Formation energy, density and volume per atom computed for crystals of space group P2/m that contain sulfur

The table lists formation energy, density and volume per atom for 9 crystals of space group P2/m that contain sulfur, calculated with rev-vdW-DF2 in VASP. The mean atomic mass is not a calculated result. It follows from the formula.

```
crystal     formation energy (eV/atom)  mean atomic mass (u)  density (g/cm³)  volume per atom (Å³)
HfTaSe2S2                        −1.24                    97             7.39                  21.8
GeSnSb8S14                       −0.37                    67             4.67                  23.9
ZrSeS                            −1.54                    67             4.69                  23.9
Hf2TeSeS2                        −1.39                   105             6.90                  25.2
HfPdS4                           −0.96                    69             5.70                  20.1
NbPtS4                           −0.69                    69             5.90                  19.5
NbPtTe2S2                        −0.49                   101             7.59                  22.1
ZrWS4                            −1.12                    67             5.74                  19.5
VSbS4                            −0.61                    50             3.94                  21.1
```

Where the mean atomic mass is higher, the density is usually higher too. Hf2TeSeS2 and HfTaSe2S2 go against this: Hf2TeSeS2 has the higher mean atomic mass (105 u against 97 u), yet its density is lower, 6.90 g/cm³ against 7.39 g/cm³. Although the atoms of Hf2TeSeS2 are heavier on average than those of HfTaSe2S2, Hf2TeSeS2 is less dense. The volume per atom is 25.2 Å³ against 21.8 Å³, and since density is mean atomic mass divided by volume per atom, this explains the difference.